The following values of mean nearest-neighbour distance and density were obtained from PET-MAD-S 1.6 calculations in UPET 0.3.1 for 8 crystals that contain cadmium. The mean atomic mass follows from the chemical formula alone and is not a result of the calculations.

| crystal | structure | mean nearest-neighbour distance (Å) | density (g/cm³) | mean atomic mass (u) |
|---|---|---|---|---|
| Zn5Cd3 | Pmm2 | 2.7255 | 8.0 | 83.0 |
| MgCdGe2P4 | I-4 | 2.3916 | 3.8 | 50.7 |
| Cd2HF3 | Pn-3m | 2.3145 | 6.2 | 47.1 |
| Cd3SnTe2Se2 | Pmmm | 2.9540 | 6.8 | 108.6 |
| V2Cd2O7 | C2/m | 1.8025 | 4.7 | 39.9 |
| HgCdSe2 | C2 | 2.5584 | 7.5 | 117.7 |
| CdTe | P6_3/mmc | 2.8392 | 5.9 | 120.0 |
| ZnCd5BiAsP2 | Amm2 | 2.5103 | 6.3 | 97.3 |

The mean nearest-neighbour distance ranges from 1.8025 Å for V2Cd2O7 to 2.9540 Å for Cd3SnTe2Se2. On the whole, a larger mean nearest-neighbour distance goes together with a higher mean atomic mass in this table. An exception is found in Zn5Cd3 and HgCdSe2: although the mean nearest-neighbour distance of Zn5Cd3 is larger (2.7255 Å against 2.5584 Å), its mean atomic mass is lower than that of HgCdSe2 (83.0 u against 117.7 u).